The density and formation energy of crystals that contain antimony

Using Quantum ESPRESSO 7.5 at the PW91 level, we obtain the density and formation energy for 8 crystals that contain antimony. The table below summarizes them.

\begin{tabular}{lrrr}
\hline
crystal & structure & density (g/cm³) & formation energy (eV/atom) \\
\hline
Nb6BiSb & Pm-3 & 9.730 & -0.12 \\
Nb3Sb & Pm-3n & 8.967 & -0.27 \\
LiCuSb & P6\_3mc & 5.829 & -0.29 \\
BaSb2 & P6/mmm & 5.732 & -0.67 \\
Sb2AsN & P-4m2 & 5.504 & 0.57 \\
GaInSb2 & P3m1 & 5.373 & -0.12 \\
LiZnSb & P6\_3mc & 5.214 & -0.39 \\
LiBeSb & P6\_3mc & 4.481 & -0.28 \\
\hline
\end{tabular}

Among these crystals, Sb2AsN has the highest formation energy, 0.57 eV/atom, and BaSb2 the lowest, −0.67 eV/atom. The data reveal no systematic link between the density and the formation energy.